Below are calculated density of states near the Fermi level and elastic constant C11 for 8 crystals that contain calcium. The method throughout is PBEsol, and the code is SIESTA 5.4.2.

```
crystal                   DOS within 0.2 eV of the Fermi level (states/eV per atom)  C11 (GPa)
CaWO3 (cubic perovskite)                                                      0.318      436.7
Ca3AuN (Pm-3m)                                                                0.501      128.5
CaCuSi (P-62m)                                                                0.483      117.2
CaZn2SbAs (P3m1)                                                              0.026      110.5
CaLi4CdSi2 (R-3m)                                                             0.189      102.0
CaLi4CdSn2 (R-3m)                                                             0.245       87.4
CaAl2 (I4/mmm)                                                                0.466       55.7
CaPbP (P-6m2)                                                                 0.424       49.5
```

The highest elastic constant C11 belongs to CaWO3, with 436.7 GPa, and the lowest elastic constant C11 to CaPbP, with 49.5 GPa. In this table, the density of states near the Fermi level and the elastic constant C11 show no clear relation to each other.